Crystals that contain carbon: density and volume per atom

For this report, 12 crystals that contain carbon were studied. Their density and volume per atom, as calculated with PET-OMat-S in UPET, are shown in the table.

| crystal | structure | density (g/cm³) | volume per atom (Å³) |
|---|---|---|---|
| TiMoC2 | P3m1 | 6.583 | 10.6 |
| Ta2WCN2 | Amm2 | 14.942 | 10.8 |
| TaMoC2 | P-3m1 | 11.232 | 11.1 |
| TaWMo2C4 | P-6m2 | 10.131 | 12.4 |
| Sc2Cu3Ru3C2 | P-4m2 | 7.711 | 13.1 |
| V2InC | P6_3/mmc | 7.038 | 13.5 |
| Nb2C | P-31m | 7.673 | 14.3 |
| Nb2AsC | P6_3/mmc | 7.755 | 14.6 |
| Ti4AlInC2 | P-6m2 | 5.075 | 14.6 |
| Si8SnC3 | C222 | 3.326 | 15.8 |
| Si3Ge2C | Cm | 3.840 | 17.4 |
| Sn5C3 | P-43m | 6.235 | 21.0 |

On the whole, the density tends to be lower where the volume per atom is larger. An exception is Nb2AsC: its volume per atom is larger than that of TiMoC2 (14.6 Å³ against 10.6 Å³), yet its density is higher (7.755 g/cm³ against 6.583 g/cm³). Nb2AsC is denser than TiMoC2 even though each atom occupies more space in Nb2AsC. This follows from the heavier atoms of Nb2AsC, with a mean mass of 68.19 u against 41.96 u, since density is mean atomic mass over volume per atom.